**Calculated lattice parameter a and elastic constant C33 of crystals of space group R3m that contain chlorine**

The table lists the lattice parameter a and elastic constant C33 of 6 crystals of space group R3m that contain chlorine, calculated with PBE+D3(BJ) in VASP 6.6.1. The calculations do not settle whether these crystals can be made, and some of them have never existed outside paper.

| crystal | a (Å) | C33 (GPa) |
|---|---|---|
| Mg2PCl | 4.2180 | 33 |
| Zr2BrN2Cl | 3.6186 | 46 |
| Hf2BrN2Cl | 3.5822 | 46 |
| NbSbN2Cl2 | 3.5508 | 42 |
| Zn2NCl | 3.4473 | 52 |
| NiICl | 3.7064 | 31 |

- The elastic constant C33 ranges from 31 GPa for NiICl to 52 GPa for Zn2NCl.
- Elastic constant C33 and lattice parameter a tend to move in opposite directions, a higher elastic constant C33 mostly paired with a smaller lattice parameter a.
- One exception is Zr2BrN2Cl. Its elastic constant C33 is higher than that of NbSbN2Cl2, 46 GPa against 42 GPa, but its lattice parameter a is larger, 3.6186 Å against 3.5508 Å.